For 14 crystals that contain nitrogen, the density and volume per atom were calculated with PBE+rVV10L using VASP 6.6.1, and the results are collected in the table below.

```json
[
  {"crystal": "VWN2 (Pmm2)", "density (g/cm³)": 11.5, "volume per atom (Å³)": 9.48},
  {"crystal": "Ni3N (P6_322)", "density (g/cm³)": 8.0, "volume per atom (Å³)": 9.82},
  {"crystal": "MoN (P6_3mc)", "density (g/cm³)": 9.1, "volume per atom (Å³)": 10.06},
  {"crystal": "ZrWN2 (R-3m)", "density (g/cm³)": 11.4, "volume per atom (Å³)": 10.99},
  {"crystal": "Zr2TiN3 (P-3m1)", "density (g/cm³)": 6.7, "volume per atom (Å³)": 11.23},
  {"crystal": "CdNi3N (Pm-3m)", "density (g/cm³)": 8.8, "volume per atom (Å³)": 11.37},
  {"crystal": "Zr2HfN3 (P-3m1)", "density (g/cm³)": 9.4, "volume per atom (Å³)": 11.90},
  {"crystal": "Sc2InN3 (P-3m1)", "density (g/cm³)": 5.7, "volume per atom (Å³)": 11.93},
  {"crystal": "B2PN (P-6m2)", "density (g/cm³)": 2.2, "volume per atom (Å³)": 12.78},
  {"crystal": "B2AsN (P-6m2)", "density (g/cm³)": 3.3, "volume per atom (Å³)": 13.87},
  {"crystal": "Ge2N2O (Cmc2_1)", "density (g/cm³)": 4.5, "volume per atom (Å³)": 14.00},
  {"crystal": "Ti2N2O (Cmc2_1)", "density (g/cm³)": 2.8, "volume per atom (Å³)": 16.53},
  {"crystal": "Zn2NCl (P3m1)", "density (g/cm³)": 4.4, "volume per atom (Å³)": 17.04},
  {"crystal": "Sr2TiBr2N2 (I4/mmm)", "density (g/cm³)": 4.8, "volume per atom (Å³)": 20.14}
]
```

Of the crystals listed, Sr2TiBr2N2 has the largest volume per atom, at 20.14 Å³, and VWN2 the smallest volume per atom, at 9.48 Å³. Taken as a whole, the table suggests that a lower density usually accompanies a larger volume per atom.

Sr2TiBr2N2 and B2PN illustrate an exception: the volume per atom of Sr2TiBr2N2 (20.14 Å³) is larger than that of B2PN (12.78 Å³), but the density of Sr2TiBr2N2 (4.8 g/cm³) is higher than that of B2PN (2.2 g/cm³). Despite occupying more volume per atom, Sr2TiBr2N2 is denser than B2PN, since its average atomic mass of 59 u exceeds the 17 u of B2PN by enough to outweigh the difference in volume. Averaged over the 3 crystals that contain titanium, the volume per atom is 15.97 Å³. For the remaining crystals the average is 12.11 Å³.